We ran SCAN calculations in VASP for 10 crystals of three elements. The table shows the resulting effective hole mass, effective electron mass and band gap. We did not relax the structures with the same method. The relaxation was done before, with LDA. The column with mean atomic mass is not a result of the calculations. It follows directly from the formula.

```
crystal,structure,hole mass (mₑ),mean atomic mass (u),electron mass (mₑ),band gap (eV)
GaInS3,R3c,0.624,56.14,0.12,1.032
Al3BAs4,R3m,0.227,48.93,0.13,0.690
Zr3TiSe8,Pmm2,0.531,79.44,0.16,0.456
SrSnO3,P4/mbm,0.991,50.87,0.30,2.634
Al3BP4,R3m,0.362,26.96,0.36,1.424
SrHfO3,P4/mbm,1.219,62.82,0.49,4.258
IrSbS,Pmn2_1,0.455,115.35,0.50,0.686
TiSiO4,Cmmm,1.698,23.32,0.90,1.557
Hf3SnO8,P3m1,1.742,65.18,1.00,4.487
LaAgI4,Pmc2_1,1.722,125.73,1.05,2.176
```

- Of all crystals in the table, Hf3SnO8 has the largest effective hole mass (1.742 mₑ). Al3BAs4 has the smallest effective hole mass (0.227 mₑ).
- As a rule, a larger band gap comes with a larger effective hole mass. There may be exceptions.
- Not all crystals follow it. Al3BAs4 has a larger band gap than Zr3TiSe8, 0.690 eV versus 0.456 eV. Its effective hole mass, however, is smaller: 0.227 mₑ versus 0.531 mₑ.
- Of the crystals listed, 4 contain oxygen. Their effective hole mass averages 1.413 mₑ, against 0.653 mₑ for the others.